**Computed minimum direct gap and volume per atom in crystals that contain arsenic**

The table below lists the minimum direct gap and volume per atom of 12 crystals that contain arsenic, which I calculated with PBEsol in the unnamed code.

```
crystal    structure  minimum direct gap (eV)  volume per atom (Å³)
GaAs           Pm-3n                     0.28                  28.4
AlAs     zinc blende                     1.91                  22.8
AlAs        wurtzite                     1.72                  22.8
GaAs     zinc blende                     0.42                  22.6
PtAs2           Pa-3                     1.00                  17.8
FeAs2           Pnnm                     0.52                  14.7
BAs         P4_2/mnm                     1.08                  14.3
BAs      zinc blende                     3.25                  13.6
BAs         wurtzite                     2.16                  13.5
BAs           P6_422                     2.13                  12.6
BAsO4            I-4                     5.06                  11.5
B6As            R-3m                     2.65                   9.2
```

At one end of the range in volume per atom stands GaAs (Pm-3n) with 28.4 Å³, at the other B6As with 9.2 Å³. If I compare two crystals from the table, the one with the larger minimum direct gap more often than not has the smaller volume per atom. I would point to AlAs (zinc blende) and FeAs2 as a case that goes against this. Although AlAs (zinc blende) has the larger minimum direct gap (1.91 eV, compared with 0.52 eV), its volume per atom (22.8 Å³) is larger than that of FeAs2 (14.7 Å³). AlAs (wurtzite) and PtAs2 break the tendency too. I get a larger minimum direct gap for AlAs (wurtzite) (1.72 eV, compared with 1.00 eV for PtAs2), but the volume per atom of AlAs (wurtzite) is larger, at 22.8 Å³ compared with 17.8 Å³. Consider BAs (zinc blende) 13.6 Å³, AlAs (zinc blende) 22.8 Å³, GaAs (zinc blende) 22.6 Å³. Each step replaces an element by the next one down the same group, but the volume per atom does not follow a single direction.